Table of calculated bulk modulus, Young's modulus, formation energy and density for crystals that contain lanthanum

The table below lists the bulk modulus, Young's modulus, formation energy and density of 9 crystals that contain lanthanum, calculated at the SevenNet-l3i5 level with SevenNet 0.13.0.

```
crystal             bulk modulus (GPa)  Young's modulus (GPa)  formation energy (eV/atom)  density (g/cm³)
LaScAu2O4 (C2/m)                 106.7                     70                     −2.1671            7.861
LaTiGe2 (Cmcm)                    81.3                     72                     −0.7059            6.243
LaYSi2O7 (C2/m)                  120.3                    104                     −3.2076            4.233
La2ScAlO6 (Cm)                   112.7                    121                     −3.3108            4.772
LaNbSi2O8 (I-4m2)                165.1                    143                     −2.7555            4.742
La2AlGaO6 (R-3)                  173.9                    206                     −2.9905            6.710
LiLaTi2O6 (P4/mmm)               178.1                    211                     −3.0085            4.730
KLaHf2O6 (P4/mmm)                165.6                    225                     −3.2964            7.466
LaScAl2O6 (P4/mmm)               198.8                    240                     −3.0663            5.356
```

The Young's modulus is highest for LaScAl2O6 (240 GPa) and lowest for LaScAu2O4 (70 GPa). The bulk modulus and the Young's modulus tend to increase together, so that crystals whose bulk modulus is higher mostly show a higher Young's modulus. This trend does not hold for every pair, however. Of LaScAu2O4 and LaTiGe2, LaScAu2O4 has the higher bulk modulus (106.7 GPa against 81.3 GPa), yet its Young's modulus (70 GPa) is lower than that of LaTiGe2 (72 GPa). While the bulk modulus hardly differs between LaNbSi2O8 (165.1 GPa) and KLaHf2O6 (165.6 GPa), the Young's modulus does, being 143 GPa for the former and 225 GPa for the latter.